9 crystals that contain sulfur, minimum direct gap and effective hole mass. All values calculated with PBEsol+D3(BJ) in GPAW. The crystal structures were relaxed beforehand with r2SCAN. Whether each crystal can be synthesized is not established by these calculations, and some are known only on paper.

| crystal | minimum direct gap (eV) | hole mass (mₑ) |
|---|---|---|
| Be3HgSe2S2 (Pmm2) | 1.44 | 0.6 |
| MgZn2CdS4 (P3m1) | 1.53 | 0.5 |
| Cu2B2SeS3 (C2) | 1.67 | 0.5 |
| Cd5PbSe3S3 (P3m1) | 0.83 | 0.4 |
| MgCd5SeS5 (P31m) | 1.22 | 0.4 |
| Zn5HgS6 (Pm) | 1.23 | 0.4 |
| BeCd5Se3S3 (P3m1) | 0.64 | 0.3 |
| ZnCdSeS (P3m1) | 0.68 | 0.3 |
| MgCd5Se3S3 (P3m1) | 0.80 | 0.3 |

Effective hole mass and minimum direct gap tend to rise together: where effective hole mass is larger, minimum direct gap is mostly larger. One exception: Be3HgSe2S2, with effective hole mass 0.6 mₑ, has a minimum direct gap of 1.44 eV, while Cu2B2SeS3, with effective hole mass 0.5 mₑ, has 1.67 eV. So Be3HgSe2S2 has the larger effective hole mass but its minimum direct gap is smaller. Mean minimum direct gap: 0.95 eV for the 6 crystals that contain cadmium, 1.45 eV for the rest.